### Computed values for point defects in crystals that contain arsenic: change in volume per atom and distance to the site's neighbours

For 11 point defects in crystals that contain arsenic I ran GFN1-xTB calculations in tblite. The table shows the resulting change in volume per atom and distance to the site's neighbours.

| crystal | crystal structure | defect | change in volume (%) | mean distance to neighbours (Å) |
|---|---|---|---|---|
| AlIn4As2P3 | R3m | 25% Zn | -1.5 | 2.53 |
| Ga3AlAs4 | Pm | 8.33% Zn | 0.1 | 2.55 |
| GaAs | zinc blende | Si-doped, cell of 32 atoms | 0.4 | 2.37 |
| Ga2InAs3 | Imm2 | Si-doped, cell of 30 atoms | 0.6 | 2.49 |
| Al2GaAsP2 | Imm2 | Mg-doped, cell of 30 atoms | 0.6 | 2.51 |
| Al4As3P | Amm2 | Hg-doped, cell of 64 atoms | 0.8 | 2.65 |
| In4As3P | P-43m | Se-doped, cell of 32 atoms | 1.1 | 2.69 |
| Al4Ga3As7 | R3m | Sn-doped, cell of 42 atoms | 1.4 | 2.69 |
| Al2GaAs3 | P3m1 | Sb-doped, cell of 24 atoms | 1.4 | 2.62 |
| Al4Ga2As5P | P3m1 | 25% Hg | 1.5 | 2.67 |
| Al3Ga3AsP5 | Cm | Pb-doped, cell of 24 atoms | 3.1 | 2.74 |

Pb-doped Al3Ga3AsP5 has the largest change in volume per atom in the table at 3.1 %, and AlIn4As2P3 with 25% Zn has the smallest change in volume per atom at -1.5 %. Crystals with a larger change in volume per atom mostly have a larger distance to the site's neighbours as well, though not in every case. It doesn't hold for every pair. For Si-doped Ga2InAs3 I get a change in volume per atom of 0.6 % and a distance to the site's neighbours of 2.49 Å, for Ga3AlAs4 with 8.33% Zn a change in volume per atom of 0.1 % and a distance to the site's neighbours of 2.55 Å, so Si-doped Ga2InAs3 has the larger change in volume per atom but its distance to the site's neighbours is smaller. I also see this with Si-doped GaAs compared to AlIn4As2P3 with 25% Zn. The change in volume per atom of Si-doped GaAs is larger, 0.4 % against -1.5 %, while its distance to the site's neighbours is smaller, 2.37 Å against 2.53 Å.